We use the unnamed code with PBE to calculate the outward shift of the neighbours and maximum shift of a host atom of 14 point defects in crystals that contain gold. The table shows the results.

```
crystal     crystal structure                                              defect  mean outward shift of neighbours (Å)  max. shift of a host atom (Å)
CuAgAu3Sn3                 Pm          Au vacancy (site 3 of 3), cell of 31 atoms                                -0.234                           0.74
GaAuGeTe4                 I-4                        Ge vacancy, cell of 34 atoms                                -0.183                           0.18
Ga2InAu2             P6_3/mmc                        Au vacancy, cell of 29 atoms                                -0.172                           0.31
La2Au5Pd5               P-3m1          Au vacancy (8-fold site), cell of 35 atoms                                -0.129                           0.23
Cu5AuSn2                 Amm2                        Au vacancy, cell of 31 atoms                                -0.089                           0.26
NiAu                     R-3m                 Ni-on-Au antisite, cell of 32 atoms                                -0.080                           0.13
MnAu2                  I4/mmm                        Au vacancy, cell of 26 atoms                                -0.066                           0.15
Ti6AgAu                 Fm-3m                        Ti vacancy, cell of 31 atoms                                -0.051                           0.10
AlAuSb4O12               P2/m   Al-on-Sb antisite (site 1 of 2), cell of 36 atoms                                -0.043                           0.52
Au3Pd              Cu3Au type                        Pd vacancy, cell of 31 atoms                                -0.032                           0.03
Zr3Au                   Pm-3n                        Au vacancy, cell of 31 atoms                                 0.035                           0.04
Cd8Au5                  I-43m  Cd-on-Au antisite (13-fold site), cell of 26 atoms                                 0.041                           0.16
CuAu                  WC type                 Au-on-Cu antisite, cell of 36 atoms                                 0.052                           0.12
Al5Ga3Au4               P-43m          Al vacancy (site 2 of 3), cell of 23 atoms                                 0.054                           0.06
```

The outward shift of the neighbours ranges from -0.234 Å for the Au vacancy in CuAgAu3Sn3 up to 0.054 Å for the Al vacancy in Al5Ga3Au4. The outward shift of the neighbours and the maximum shift of a host atom mostly move in opposite directions: a larger outward shift of the neighbours usually comes with a smaller maximum shift of a host atom. Compared with the Ge vacancy in GaAuGeTe4, the Al-on-Sb antisite in AlAuSb4O12 goes against the trend. It has a larger outward shift of the neighbours, -0.043 Å instead of -0.183 Å, and still its maximum shift of a host atom of 0.52 Å is larger than the 0.18 Å of the Ge vacancy in GaAuGeTe4. The Cd-on-Au antisite in Cd8Au5 and the Ti vacancy in Ti6AgAu also break the trend. The outward shift of the neighbours of the Cd-on-Au antisite in Cd8Au5 is larger (0.041 Å versus -0.051 Å), yet the Cd-on-Au antisite in Cd8Au5 has a larger maximum shift of a host atom, 0.16 Å against 0.10 Å.